Calculated density and volume per atom of crystals of two elements

Listed below are 8 crystals of two elements with their density and volume per atom, as computed with PBE in VASP 6.6.1. The volumes here were calculated with PBE, which typically yields values slightly above the measured ones and hence slightly low densities.

| crystal | density (g/cm³) | volume per atom (Å³) |
|---|---|---|
| Mg2H (antifluorite) | 1.614 | 17.0 |
| RbCl (CsCl type) | 3.136 | 32.0 |
| BC5 (Cmmm) | 1.622 | 12.1 |
| Si3C (Cu3Au type) | 3.218 | 12.4 |
| Zr2S3 (R32) | 4.301 | 21.5 |
| LaBr3 (Cu3Au type) | 5.699 | 27.6 |
| BTe (WC type) | 6.780 | 16.9 |
| SbS (Cmcm) | 5.400 | 23.6 |

RbCl has the largest volume per atom in the table, 32.0 Å³. The smallest value, 12.1 Å³, belongs to BC5. The density does not vary in any consistent way with the volume per atom among these crystals.

The relation used is density = 1.6605 × (mean atomic mass / volume per atom), where the mass is in u, the volume in Å³ and the density in g/cm³. The volume per atom of Mg2H (17.0 Å³) is close to that of BTe (16.9 Å³). Their density, however, differs clearly, at 1.614 g/cm³ and 6.780 g/cm³.